The table lists the formation energy, net spin moment per atom and volume per atom of 13 crystals of four elements, calculated with PBEsol in SIESTA 5.4.2. Unlike the other columns, the mean atomic mass is fixed by the formula.

<table>
<tr><th>crystal</th><th>structure</th><th>mean atomic mass (u)</th><th>formation energy (eV/atom)</th><th>net moment per atom (μB)</th><th>volume per atom (Å³)</th></tr>
<tr><td>YScTi2O6</td><td>P-3m1</td><td>32.6</td><td>−3.372</td><td>0.093</td><td>11.93</td></tr>
<tr><td>TiTa2VO8</td><td>Cm</td><td>49.1</td><td>−2.937</td><td>0.210</td><td>12.69</td></tr>
<tr><td>HfNb2VO8</td><td>Pmmm</td><td>45.3</td><td>−2.868</td><td>0.203</td><td>11.53</td></tr>
<tr><td>Ta2MnFeO8</td><td>Cm</td><td>50.1</td><td>−2.365</td><td>0.675</td><td>12.53</td></tr>
<tr><td>RbKCuBr4</td><td>I-4m2</td><td>72.5</td><td>−1.208</td><td>0.133</td><td>35.60</td></tr>
<tr><td>MnCrN2F2</td><td>Cmm2</td><td>28.8</td><td>−1.136</td><td>0.833</td><td>10.58</td></tr>
<tr><td>Mn2CdSe2S</td><td>Imm2</td><td>68.7</td><td>−0.387</td><td>1.665</td><td>24.81</td></tr>
<tr><td>MnNiPdPt</td><td>Pmmm</td><td>103.8</td><td>−0.212</td><td>1.176</td><td>13.24</td></tr>
<tr><td>Mn6TeSe4S</td><td>P3m1</td><td>67.1</td><td>−0.146</td><td>2.466</td><td>25.25</td></tr>
<tr><td>MnAlCdCu</td><td>P4mm</td><td>64.5</td><td>−0.033</td><td>0.678</td><td>14.29</td></tr>
<tr><td>CoNi3Ag2Sn2</td><td>Pm</td><td>86.0</td><td>0.090</td><td>0.200</td><td>14.31</td></tr>
<tr><td>CoCu2SnTe4</td><td>C2</td><td>101.9</td><td>0.153</td><td>0.000</td><td>27.00</td></tr>
<tr><td>CoCu2Ag3Sn2</td><td>R3m</td><td>93.4</td><td>0.215</td><td>0.184</td><td>16.24</td></tr>
</table>

Where the volume per atom is larger, the mean atomic mass tends to be higher too. Mn6TeSe4S goes against this: its volume per atom is larger than that of MnNiPdPt (25.25 Å³ against 13.24 Å³), yet its mean atomic mass is lower (67.1 u against 103.8 u). The largest volume per atom belongs to RbKCuBr4 (35.60 Å³), the smallest to MnCrN2F2 (10.58 Å³).